Here are calculated density of states near the Fermi level and work function for 17 films with (001) faces. The calculations were done with PBE in VASP. Structure relaxation was done earlier with PBEsol, and I kept those structures here.

| crystal | crystal structure | film | DOS within 0.2 eV of the Fermi level (states/eV per atom) | work function (eV) |
|---|---|---|---|---|
| MoSi2(001) | I4/mmm | 11.7 Å | 0.33 | 4.4 |
| CuAsS(001) | Pnma | 8.1 Å | 0.53 | 4.9 |
| WSiGe(001) | Cmcm | 11.5 Å | 0.63 | 4.3 |
| PdSi(001) | Pnma | 12.2 Å | 0.40 | 4.6 |
| HfTi2N3(001) | Immm | 18.3 Å | 0.40 | 3.2 |
| PtRu2(001) | Immm | 8.2 Å | 1.60 | 4.3 |
| TiSi2(001) | Fddd | 4.3 Å | 0.78 | 4.0 |
| MnSi(001) | P2_13 | 9.0 Å | 0.54 | 4.3 |
| HfTiSi4(001) | P2/c | 6.3 Å | 0.44 | 4.2 |
| CoNi2CuRu(001) | – | 12 Å, Ru at the surface | 1.28 | 5.0 |
| HfCuGe(001) | I4/mmm | 20.0 Å | 0.38 | 3.4 |
| NbGe2(001) | I4/mmm | 12.7 Å | 0.34 | 4.1 |
| TiGe2(001) | Fddd | 10.9 Å | 0.72 | 4.0 |
| MnAu2(001) | I4/mmm | 17.2 Å | 0.44 | 4.8 |
| AlAu2(001) | I4/mmm | 8.8 Å | 0.31 | 4.7 |
| CoNiSiGe(001) | P2_1 | 9.0 Å | 0.65 | 4.6 |
| FeCo(001) | Imma | 15.9 Å | 0.77 | 4.9 |

Between density of states near the Fermi level and work function there is no clear pattern in this table. With almost equal densities of states near the Fermi level, 0.78 states/eV per atom for TiSi2(001) and 0.77 states/eV per atom for FeCo(001), the two still differ clearly in work function: 4.0 eV against 4.9 eV.